**Computed effective hole mass and volume per atom for crystals that contain niobium**

Each row of the table is one of 10 crystals that contain niobium, and the columns give the effective hole mass and volume per atom. These values were obtained by calculation with PBE in CP2K 2026.2.

```
crystal             hole mass (mₑ)  volume per atom (Å³)
NbCuO3 (R-3c)                  2.7                  11.4
Sc2TaNbO8 (Immm)               2.1                  12.1
LiNbO3 (R3c)                   2.0                  11.0
Lu2TaNbO8 (P2)                 2.0                  12.1
TaNbAl2O8 (Immm)               1.7                  10.6
K4NbVAg2S8 (F222)              1.6                  28.3
Ca2ScNbO6 (P4/mmm)             1.4                  13.2
K6NbVSe8 (R3)                  1.2                  33.3
Sr2NbSbO6 (Pmm2)               0.8                  17.2
NbBiO4 (Cmmm)                  0.4                  14.6
```

Sort the rows by effective hole mass and the volume per atom mostly drops as you go, so a larger effective hole mass usually means a smaller volume per atom. The trend breaks for Sc2TaNbO8 and TaNbAl2O8: Sc2TaNbO8 has a larger effective hole mass (2.1 mₑ, against 1.7 mₑ for TaNbAl2O8), but the volume per atom of Sc2TaNbO8 is larger, at 12.1 Å³ against 10.6 Å³. The largest effective hole mass belongs to NbCuO3 (2.7 mₑ), the smallest to NbBiO4 (0.4 mₑ).